Point defects in crystals that contain sulfur and their density of states near the Fermi level and outward shift of the neighbours

So what's in the table: 7 point defects in crystals that contain sulfur, with density of states near the Fermi level and outward shift of the neighbours for each, worked out using GFN1-xTB in tblite 0.8.0.

```
crystal    crystal structure                                            defect  DOS within 0.4 eV of the Fermi level (states/eV per atom)  mean outward shift of neighbours (Å)
NbS2                       –         Nb-on-S antisite, sheet, cell of 36 atoms                                                        1.0                                 0.012
MoS3                    Imma  Mo-on-S antisite (2-fold site), cell of 32 atoms                                                        0.6                                 0.028
NbW3S8                  Pmm2  Nb-on-W antisite (site 3 of 3), cell of 24 atoms                                                        0.5                                 0.015
NbMoS4                 P-6m2                S-on-Nb antisite, cell of 24 atoms                                                        0.3                                 0.000
NbW2MoS8                P3m1         S vacancy (site 3 of 8), cell of 35 atoms                                                        0.3                                −0.111
NbWMo2S8                P3m1  W-on-Mo antisite (site 1 of 2), cell of 36 atoms                                                        0.2                                −0.029
Pt3TeSe4S                 Cm  S-on-Se antisite (site 4 of 4), cell of 27 atoms                                                        0.2                                −0.041
```

There's a general trend here: the higher the density of states near the Fermi level, the larger the outward shift of the neighbours, more or less. One exception is the S vacancy in NbW2MoS8 against the W-on-Mo antisite in NbWMo2S8: the S vacancy in NbW2MoS8 has the higher density of states near the Fermi level (0.3 states/eV per atom versus 0.2 states/eV per atom), but its outward shift of the neighbours is smaller, −0.111 Å versus −0.029 Å.